Table of elastic constant C12 and lattice parameter a for crystals with the zinc-blende structure

Below are 11 crystals with the zinc-blende structure with their elastic constant C12 and lattice parameter a. Each value was calculated in the unnamed code with r2SCAN.

| crystal | C12 (GPa) | a (Å) |
|---|---|---|
| MgO | 111 | 4.5643 |
| GeSn | 37 | 6.1287 |
| ZnTe | 39 | 6.1137 |
| GaAs | 50 | 5.6669 |
| InAs | 45 | 6.1083 |
| TaGe | 90 | 5.8127 |
| TaC | 181 | 4.8125 |
| TiC | 156 | 4.7178 |
| InGe | 47 | 6.1460 |
| MgTe | 32 | 6.4655 |
| CuBr | 45 | 5.6560 |

The table shows a trend. Where the elastic constant C12 is higher, the lattice parameter a is mostly smaller. One exception is TaGe. It has a higher elastic constant C12 than CuBr (90 GPa against 45 GPa), but its lattice parameter a is larger (5.8127 Å against 5.6560 Å).